Here I collect 8 crystals that contain lead and give their Young's modulus, density and transverse speed of sound, each calculated with PET-OMat-S using UPET.

```
crystal      structure  Young's modulus (GPa)  density (g/cm³)  transverse speed of sound (km/s)
Sn2PbTe2Se        P3m1                  35.34              6.7                               1.4
Pd5Pb3            Pbam                  38.12             12.3                               1.0
Pb8Te3SeS4          Pm                  43.02              7.6                               1.5
LaPb3       Cu3Au type                  47.06             10.2                               1.3
Ge5SnPb4          Imm2                  54.65              6.7                               1.8
Ge5Sn2Pb3        I-4m2                  55.65              6.3                               1.9
Sn3PbSe2S2      P4/mmm                  60.31              6.0                               2.0
Fe3GePb2         P-6m2                  92.65             10.0                               1.9
```

I find the highest density for Pd5Pb3, 12.3 g/cm³, and the lowest for Sn3PbSe2S2, 6.0 g/cm³. On the whole, the transverse speed of sound is lower where the density is higher, though not in every case. Compare Fe3GePb2 with Sn2PbTe2Se. Although Fe3GePb2 has the higher density, 10.0 g/cm³ against 6.7 g/cm³, its transverse speed of sound of 1.9 km/s is higher than that of Sn2PbTe2Se, 1.4 km/s. LaPb3 and Fe3GePb2 have nearly the same density, 10.2 g/cm³ and 10.0 g/cm³, but clearly different transverse speeds of sound: 1.3 km/s and 1.9 km/s. The mean density is 6.4 g/cm³ for the 4 crystals that contain tin and 10.0 g/cm³ for all other crystals here.